# Electron affinity, band gap and ionisation energy of films that contain germanium

For 10 films that contain germanium, the electron affinity, band gap and ionisation energy were calculated with PW91, using SIESTA, and the results are collected in the following table. Relaxation of the crystal structures was carried out in advance with PBEsol.

| crystal | crystal structure | film | electron affinity (eV) | band gap (eV) | ionisation energy (eV) |
|---|---|---|---|---|---|
| CdGeN2(11-20) | P3m1 | 4.9 Å | 4.95 | 0.27 | 5.2 |
| Si3GeSn2(100) | I-4m2 | 8.3 Å, H-capped | 3.54 | 0.95 | 4.5 |
| Cu2GeS3(010) | Cc | 11.1 Å | 4.56 | 0.56 | 5.1 |
| MgGeO3(001) | C2/c | 7.6 Å | 4.53 | 1.87 | 6.4 |
| MgGeN2(100) | Pna2_1 | 11.0 Å | 3.23 | 1.39 | 4.6 |
| SiGe(100) | I-4m2 | 7.8 Å, H-capped | 3.38 | 1.19 | 4.6 |
| SiGeO4(001) | P2_1 | 7.0 Å | 5.17 | 2.81 | 8.0 |
| CdGeAs2(110) | I-42d | 12.6 Å | 4.29 | 0.65 | 4.9 |
| Ca2Ge2Te3Se3(010) | Cm | 7.2 Å | 4.33 | 0.51 | 4.8 |
| Ge3N4(0001) | P6_3/m | 6.2 Å | 4.96 | 1.13 | 6.1 |

A larger electron affinity is, for the most part, accompanied by a higher ionisation energy. One departure concerns CdGeN2(11-20) and MgGeO3(001). With an electron affinity of 4.95 eV, CdGeN2(11-20) exceeds MgGeO3(001) (4.53 eV), while its ionisation energy, at 5.2 eV, is lower than that of MgGeO3(001), at 6.4 eV. Within this set, the highest ionisation energy belongs to SiGeO4(001) (8.0 eV), while the lowest ionisation energy is found for Si3GeSn2(100) (4.5 eV).